The table below gives the distance to the site's neighbours, substitution energy and density of states near the Fermi level for 10 point defects in crystals that contain titanium. All numbers come from LDA calculations run in CP2K 2026.2.

```
crystal      crystal structure                      defect  mean distance to neighbours (Å)  substitution energy (eV)  DOS within 0.4 eV of the Fermi level (states/eV per atom)
TiSnSe4                   P2/m  Bi-doped, cell of 24 atoms                            2.837                     0.400                                                      0.344
TiMoSe2S2                 P3m1  Br-doped, cell of 24 atoms                            2.597                    -0.355                                                      0.327
Ti2Pb2P3F3                Pmmm   C-doped, cell of 30 atoms                            1.962                     2.314                                                      0.409
TiMoTe2Se2                P3m1  As-doped, cell of 24 atoms                            2.466                     1.533                                                      0.402
Ti2Se3S                   P3m1   I-doped, cell of 24 atoms                            2.762                    -0.040                                                      0.332
TiMoS4                   P-6m2   P-doped, cell of 24 atoms                            2.415                     1.800                                                      0.358
Ti2O                 CdI2 type   S-doped, cell of 27 atoms                            2.228                     4.070                                                      0.482
TiMoSeS3                  P3m1  Sb-doped, cell of 24 atoms                            2.910                     2.200                                                      0.341
TiMo3Te5Se3               P3m1  As-doped, cell of 36 atoms                            2.516                     1.171                                                      0.354
TiCrC2                    R-3m  Mo-doped, cell of 28 atoms                            2.092                    -0.040                                                      0.501
```

The distance to the site's neighbours ranges from 1.962 Å for C-doped Ti2Pb2P3F3 to 2.910 Å for Sb-doped TiMoSeS3. When the density of states near the Fermi level is higher, the distance to the site's neighbours is usually smaller. Comparing Bi-doped TiSnSe4 and Br-doped TiMoSe2S2 shows an exception. The density of states near the Fermi level is higher for Bi-doped TiSnSe4 (0.344 states/eV per atom) than for Br-doped TiMoSe2S2 (0.327 states/eV per atom). The distance to the site's neighbours, however, is larger for Bi-doped TiSnSe4 (2.837 Å) than for Br-doped TiMoSe2S2 (2.597 Å). The mean distance to the site's neighbours differs between two groups. It is 2.681 Å for the 6 crystals that contain selenium. It is 2.174 Å for the others. The defect energies assume exchange of atoms with the pure elements. The defects themselves are neutral.